**Mean nearest-neighbour distance and electron affinity in a set of sheets that contain tantalum**

The table below lists the mean nearest-neighbour distance and electron affinity of 6 sheets that contain tantalum, as calculated with PBE+D3(BJ) in VASP 6.6.1.

| crystal | form | mean nearest-neighbour distance (Å) | electron affinity (eV) |
|---|---|---|---|
| TaVO5 | 2 layers | 1.794 | 6.75 |
| Ta2Se5 | single layer | 2.391 | 5.32 |
| TaIrS4 | single layer | 2.394 | 5.32 |
| Ta2S5 | single layer | 2.404 | 5.63 |
| Ta2ZnS4 | single layer | 2.476 | 5.21 |
| Ta2GaBiSe8 | 2 layers | 2.492 | 4.79 |

- The extremes of the mean nearest-neighbour distance in this set are Ta2GaBiSe8, at 2.492 Å, and TaVO5, at 1.794 Å, the former being the largest and the latter the smallest.
- As a rule, those crystals whose mean nearest-neighbour distance is larger have an electron affinity that is smaller.
- An exception is Ta2S5 compared with Ta2Se5. Its mean nearest-neighbour distance is larger: 2.404 Å versus 2.391 Å. Its electron affinity is larger: 5.63 eV versus 5.32 eV.